This table covers 6 crystals of space group R3 that contain nitrogen. For each, the volume per atom and minimum direct gap were computed with r2SCAN+rVV10. VASP 6.6.1 was used.

```
crystal   volume per atom (Å³)  minimum direct gap (eV)
Al5BN6                     9.5                    5.115
Zr3Ge3N8                  12.6                    2.700
In5BN6                    13.4                    0.472
AlGa5N6                   11.2                    2.720
Ge3Sn3N8                  13.0                    1.072
Hf3Ge3N8                  13.2                    1.801
```

The volume per atom and the minimum direct gap tend to move in opposite directions. A larger volume per atom is mostly found with a smaller minimum direct gap. One exception is Hf3Ge3N8 compared with Ge3Sn3N8: Hf3Ge3N8 has the larger volume per atom of the two (13.2 Å³ against 13.0 Å³), yet its minimum direct gap is larger (1.801 eV against 1.072 eV). The minimum direct gap ranges from 0.472 eV for In5BN6 to 5.115 eV for Al5BN6.